Results for crystals of space group Pmn2_1: Poisson's ratio, bulk modulus and density

The following 15 crystals of space group Pmn2_1 are shown with Poisson's ratio, bulk modulus and density. The calculations used PET-OMAD-S and were run in UPET. The mean atomic mass is fixed by the formula. It is not an output of the calculations. Not all of these crystals may be possible to make. The calculations do not show this. Some are known only on paper.

```
crystal        Poisson's ratio  mean atomic mass (u)  bulk modulus (GPa)  density (g/cm³)
InPt2As                 0.3858                144.98                 144            13.57
InCuAg2                 0.3848                 98.53                 102            10.01
InPd2As                 0.3669                100.65                 123             9.60
Mg2ZnCdHg2Te6           0.3540                116.10                  39             5.85
TiPtSiGe                0.3359                 85.92                 144             9.07
Zn2GaAgS4               0.3323                 54.57                  73             4.52
MgCdW2O6                0.3182                 60.04                 205             9.25
RuTeSe                  0.2835                102.55                 120             8.38
Li3SbO4                 0.2797                 25.82                  60             3.76
InHO2                   0.2794                 36.96                 130             6.18
MgPb2S3                 0.2753                 89.15                  41             6.18
Hf2TiNbN4               0.2674                 69.22                 258            10.80
ZrHfN                   0.2574                 94.57                 168            10.28
GaHO2                   0.2306                 25.68                 154             5.43
AlHO2                   0.1592                 15.00                 173             3.55
```

InPt2As has the highest Poisson's ratio in the table, 0.3858. AlHO2 has the lowest Poisson's ratio, 0.1592. Where the Poisson's ratio is higher, the mean atomic mass is mostly higher as well. One exception is Zn2GaAgS4 against ZrHfN. Zn2GaAgS4 has the higher Poisson's ratio (0.3323 against 0.2574), but its mean atomic mass is lower: 54.57 u against 94.57 u. TiPtSiGe and RuTeSe break the tendency too. TiPtSiGe has the higher Poisson's ratio, 0.3359 against 0.2835. Yet its mean atomic mass is lower: 85.92 u against 102.55 u. The Poisson's ratio climbs steadily in the series AlHO2 0.1592, GaHO2 0.2306, InHO2 0.2794, in which one element moves down its group. Li3SbO4 and MgPb2S3 nearly match in Poisson's ratio, at 0.2797 and 0.2753. They differ clearly in mean atomic mass, at 25.82 u and 89.15 u. Crystals that contain hydrogen, 3 of them, have a mean Poisson's ratio of 0.2231. The remaining ones have a mean of 0.3201.